This record gives calculated electron affinity, ionisation energy and minimum direct gap for 9 sheets that contain molybdenum. The calculations were run in GPAW 26.7.0 with LDA. The structures were not relaxed in these runs. They had been relaxed earlier with r2SCAN+D3(BJ).

```
crystal	form	electron affinity (eV)	ionisation energy (eV)	minimum direct gap (eV)
CdMoTeO6	single layer	5.126	8.176	3.134
WMo3S8	single layer	4.459	6.143	1.697
W2MoS6	single layer	4.370	6.059	1.689
WMoS4	2 layers	4.441	5.672	1.649
MoS2	5 layers	4.635	5.575	1.645
WMoSe4	single layer	4.025	5.504	1.479
MoSe2	3 layers	4.300	5.280	1.408
MoTeSe	3 layers	4.173	5.123	1.117
WMoTe4	single layer	4.024	5.093	1.069
```

Sorted by ionisation energy, the crystals fell in exactly the same order as sorted by minimum direct gap, without exception. The ionisation energy was highest for CdMoTeO6 (8.176 eV) and lowest for WMoTe4 (5.093 eV). A mean ionisation energy of 5.302 eV was found for the 3 crystals that contain selenium, compared with 6.120 eV for the remainder.